This table gathers calculated density of states near the Fermi level, distance to the site's neighbours, change in volume per atom and substitution energy for 14 point defects in crystals that contain zirconium. The calculations were done in VASP 6.6.1 with LDA.

```
crystal      crystal structure                      defect  DOS within 0.4 eV of the Fermi level (states/eV per atom)  mean distance to neighbours (Å)  change in volume (%)  substitution energy (eV)
ZrHf2TiSi8                  Pm  Ga-doped, cell of 24 atoms                                                       0.22                            2.679                   0.5                       0.1
LiZrSiP                 P4/nmm  Cd-doped, cell of 32 atoms                                                       0.23                            2.563                   1.6                       1.5
ZrHfN2                   P-6m2   P-doped, cell of 36 atoms                                                       0.25                            2.397                   2.9                       4.1
Zr2NbC2N                 P-3m1   W-doped, cell of 24 atoms                                                       0.27                            2.217                  −0.9                       1.2
ZrHfCN                    P3m1  Se-doped, cell of 36 atoms                                                       0.32                            2.482                   3.5                       4.0
ZrHfTiN3                  P3m1  Bi-doped, cell of 24 atoms                                                       0.32                            2.351                   3.7                       8.0
ZrTiN2                    R-3m   B-doped, cell of 32 atoms                                                       0.34                            2.213                   1.1                       3.2
Sc2ZrAs2Se2               Pmmm   S-doped, cell of 28 atoms                                                       0.36                            2.576                  −0.7                      −0.5
ZrTi3Si4                    Pm  Hf-doped, cell of 32 atoms                                                       0.38                            2.671                  −0.3                       0.2
Zr4CdSnC2                P-6m2  Pb-doped, cell of 32 atoms                                                       0.49                            3.199                   0.4                       0.5
ZrS                     P4/nmm  Se-doped, cell of 32 atoms                                                       0.58                            2.712                   0.8                       0.9
ZrTiW2Si4                 Pmm2  Bi-doped, cell of 32 atoms                                                       0.59                            2.937                   2.7                       2.0
ZrHf2Al                   Pmm2  Sc-doped, cell of 32 atoms                                                       0.94                            3.053                   0.2                       0.0
ZrCo2              cubic Laves  Nb-doped, cell of 24 atoms                                                       1.22                            2.792                  −0.8                       0.6
```

The substitution energy spans from −0.5 eV for S-doped Sc2ZrAs2Se2 to 8.0 eV for Bi-doped ZrHfTiN3. As a rule of thumb for this table, the substitution energy is higher in crystals whose change in volume per atom is larger.

Not every pair fits. Ga-doped ZrHf2TiSi8 has a change in volume per atom of 0.5 % and W-doped Zr2NbC2N one of −0.9 %, so the change in volume per atom of Ga-doped ZrHf2TiSi8 is larger, but the substitution energy of Ga-doped ZrHf2TiSi8 is lower: 0.1 eV, compared with 1.2 eV for W-doped Zr2NbC2N. We find a further case in Sc-doped ZrHf2Al and Nb-doped ZrCo2. With 0.2 %, the change in volume per atom of Sc-doped ZrHf2Al is larger than the −0.8 % of Nb-doped ZrCo2, yet the substitution energy of Sc-doped ZrHf2Al, 0.0 eV, is lower than that of Nb-doped ZrCo2, 0.6 eV. The 5 crystals that contain nitrogen have a mean substitution energy of 4.1 eV, the others one of 0.6 eV. The defects considered here are neutral, with energies given for atoms exchanged with the pure elements.